The following table gives band gap and volume per atom for 11 crystals of space group R-3m that contain sulfur. The values were obtained with PBEsol, as implemented in SIESTA.

```json
[
  {"crystal": "KLaS2", "band gap (eV)": 2.438, "volume per atom (Å³)": 28.26},
  {"crystal": "RbLaS2", "band gap (eV)": 2.430, "volume per atom (Å³)": 29.85},
  {"crystal": "CsLaS2", "band gap (eV)": 2.305, "volume per atom (Å³)": 31.57},
  {"crystal": "CdPbS2", "band gap (eV)": 0.747, "volume per atom (Å³)": 22.61},
  {"crystal": "HfSnS4", "band gap (eV)": 0.000, "volume per atom (Å³)": 21.40},
  {"crystal": "TlSbS2", "band gap (eV)": 0.000, "volume per atom (Å³)": 25.34},
  {"crystal": "TiCuS2", "band gap (eV)": 0.000, "volume per atom (Å³)": 17.43},
  {"crystal": "Bi2S3", "band gap (eV)": 0.000, "volume per atom (Å³)": 23.61},
  {"crystal": "HfTiS4", "band gap (eV)": 0.000, "volume per atom (Å³)": 16.92},
  {"crystal": "Cd2SeS", "band gap (eV)": 0.000, "volume per atom (Å³)": 21.09},
  {"crystal": "Cd7Se5S2", "band gap (eV)": 0.000, "volume per atom (Å³)": 21.84}
]
```

In general, the volume per atom is larger where the band gap is larger. KLaS2 does not follow this tendency: its band gap is larger than that of CsLaS2 (2.438 eV compared with 2.305 eV), yet its volume per atom is smaller (28.26 Å³ compared with 31.57 Å³). Band gaps calculated with PBEsol are usually smaller than measured ones.